# The electronic permittivity, minimum optical phonon frequency and band gap of selected crystals of space group P6_3/mmc, as calculated

What follows is a table of electronic permittivity, minimum optical phonon frequency and band gap for 15 crystals of space group P6_3/mmc, computed with the unnamed plane-wave code at the r2SCAN level. The mean atomic mass is included for reference and comes from the formula, not from the calculations.

```
crystal	mean atomic mass (u)	electronic relative permittivity	min. optical phonon at Γ (cm⁻¹)	band gap (eV)
LiO	11.47	2.88	136	2.83
CsCdBr3	97.01	3.18	25	3.59
LiScO2	20.97	3.45	-131	4.34
LaAgO2	69.69	4.47	24	3.31
LaCuO2	58.61	4.57	30	2.75
YAuO2	79.47	5.12	26	3.07
ScAgO2	46.21	5.38	40	2.56
GaAgO2	52.40	5.58	33	1.13
AlCuSe2	62.12	6.87	13	1.30
ScN	29.48	6.97	262	0.81
NaTaO2	58.98	6.99	60	1.83
LiCuS	34.18	7.10	52	1.31
KTaO2	63.01	7.26	54	1.53
LiTaO2	54.97	7.37	55	2.13
ScTlS2	78.36	7.90	33	1.20
```

In general, the band gap runs against the electronic permittivity: where the electronic permittivity is higher, the band gap is usually smaller. An example that runs the other way is LiTaO2, whose electronic permittivity of 7.37 is higher than the 5.58 of GaAgO2, while its band gap, 2.13 eV, is larger than the 1.13 eV found for GaAgO2. Splitting the table into the 3 crystals that contain tantalum and all others gives mean electronic permittivities of 7.21 and 5.29, respectively. In the phonon tables, a negative frequency stands for an imaginary one, and its presence means that the structure is not stable in the form given.